## Crystals of space group I4/mmm: Fermi velocity and mean nearest-neighbour distance

We calculated the Fermi velocity and mean nearest-neighbour distance of 16 crystals of space group I4/mmm. The method was PBE, and the program was SIESTA 5.4.2.

```json
[
  {"crystal": "Cu2PtRh", "mean Fermi velocity (×10⁵ m/s)": 2.4, "mean nearest-neighbour distance (Å)": 2.65},
  {"crystal": "ScCu2", "mean Fermi velocity (×10⁵ m/s)": 5.0, "mean nearest-neighbour distance (Å)": 2.68},
  {"crystal": "Zn3Ge", "mean Fermi velocity (×10⁵ m/s)": 13.2, "mean nearest-neighbour distance (Å)": 2.82},
  {"crystal": "ZrH2", "mean Fermi velocity (×10⁵ m/s)": 4.4, "mean nearest-neighbour distance (Å)": 2.09},
  {"crystal": "CsN2", "mean Fermi velocity (×10⁵ m/s)": 3.2, "mean nearest-neighbour distance (Å)": 1.82},
  {"crystal": "Cu2Au", "mean Fermi velocity (×10⁵ m/s)": 10.4, "mean nearest-neighbour distance (Å)": 2.58},
  {"crystal": "CoCu2", "mean Fermi velocity (×10⁵ m/s)": 3.6, "mean nearest-neighbour distance (Å)": 2.49},
  {"crystal": "Re3Mo", "mean Fermi velocity (×10⁵ m/s)": 6.8, "mean nearest-neighbour distance (Å)": 2.78},
  {"crystal": "Co", "mean Fermi velocity (×10⁵ m/s)": 3.3, "mean nearest-neighbour distance (Å)": 2.44},
  {"crystal": "Ag2Au", "mean Fermi velocity (×10⁵ m/s)": 12.5, "mean nearest-neighbour distance (Å)": 2.86},
  {"crystal": "Ti2Ag", "mean Fermi velocity (×10⁵ m/s)": 3.3, "mean nearest-neighbour distance (Å)": 2.84},
  {"crystal": "Al3Mo", "mean Fermi velocity (×10⁵ m/s)": 3.0, "mean nearest-neighbour distance (Å)": 2.70},
  {"crystal": "TaGa3", "mean Fermi velocity (×10⁵ m/s)": 3.7, "mean nearest-neighbour distance (Å)": 2.72},
  {"crystal": "BaN2", "mean Fermi velocity (×10⁵ m/s)": 5.1, "mean nearest-neighbour distance (Å)": 1.75},
  {"crystal": "Zr2Au", "mean Fermi velocity (×10⁵ m/s)": 4.3, "mean nearest-neighbour distance (Å)": 2.99},
  {"crystal": "Hf2Cu", "mean Fermi velocity (×10⁵ m/s)": 3.9, "mean nearest-neighbour distance (Å)": 2.84}
]
```

No clear trend links the mean nearest-neighbour distance to the Fermi velocity here.